**Maximum atomic spin moment and maximum zone-centre phonon frequency without LO shift in a set of crystals of space group F-43m**

Calculations with r2SCAN in the unnamed plane-wave code provide the maximum atomic spin moment and maximum zone-centre phonon frequency without LO shift of 8 crystals of space group F-43m, which are given in the table below.

| crystal | max. spin moment of an atom (μB) | max. phonon at Γ, no LO shift (cm⁻¹) |
|---|---|---|
| Fe2PtPb | 3.2 | 168.04 |
| Fe2PtSn | 3.1 | 201.18 |
| GaFe2Pt | 3.0 | 225.66 |
| Fe2CoSn | 3.0 | 247.75 |
| Fe2PtSi | 3.1 | 264.52 |
| Fe2CoGe | 2.9 | 271.25 |
| GaFe2Co | 2.8 | 279.94 |
| Fe2CoSi | 2.8 | 343.61 |

The maximum zone-centre phonon frequency without LO shift is highest for Fe2CoSi, at 343.61 cm⁻¹, and lowest for Fe2PtPb, at 168.04 cm⁻¹. A tendency can be seen in the table: a higher maximum zone-centre phonon frequency without LO shift mostly comes with a smaller maximum atomic spin moment.

Compare Fe2PtSi with GaFe2Pt. The maximum zone-centre phonon frequency without LO shift is higher for Fe2PtSi (264.52 cm⁻¹, against 225.66 cm⁻¹), while the maximum atomic spin moment of Fe2PtSi is larger (3.1 μB, against 3.0 μB). Consider the series Fe2CoSi 343.61 cm⁻¹, Fe2CoGe 271.25 cm⁻¹, Fe2CoSn 247.75 cm⁻¹. Only one element differs from step to step, each time the next one down its group, and the maximum zone-centre phonon frequency without LO shift becomes smaller at each step. Averaged over the 4 crystals that contain platinum, the maximum zone-centre phonon frequency without LO shift is 214.85 cm⁻¹. For the remaining crystals the mean is 285.64 cm⁻¹.